## Table of net spin moments per atom for crystals that contain oxygen

The following data cover 7 crystals that contain oxygen. Their net spin moments per atom were calculated with rSCAN, using VASP. The structures used had previously been relaxed with r2SCAN. Unlike the other values, the mean atomic mass is fixed by the formula and was not calculated.

```
crystal     structure  mean atomic mass (u)  net moment per atom (μB)
InCuSnO4         Imma                 51.58                     0.036
Hf3VO8           Cmmm                 59.53                     0.083
FePO4            Pnma                 25.14                     0.833
Cu2H3IO3         R-3m                 33.89                     0.222
LaFe3B4O12        R32                 27.08                     0.750
Sr2NiWO6        Fm-3m                 51.38                     0.195
SrCrInO4         I4mm                 45.49                     0.429
```

Of the crystals listed, FePO4 has the largest net spin moment per atom (0.833 μB) and InCuSnO4 the smallest net spin moment per atom (0.036 μB). Where the mean atomic mass is higher, the net spin moment per atom is generally smaller. One departure from the tendency involves Hf3VO8 and InCuSnO4. Although Hf3VO8 has the higher mean atomic mass of the two, at 59.53 u against 51.58 u, its net spin moment per atom of 0.083 μB is larger than the 0.036 μB of InCuSnO4. Whether every crystal listed here can actually be made is not established by these calculations. Some are known only on paper.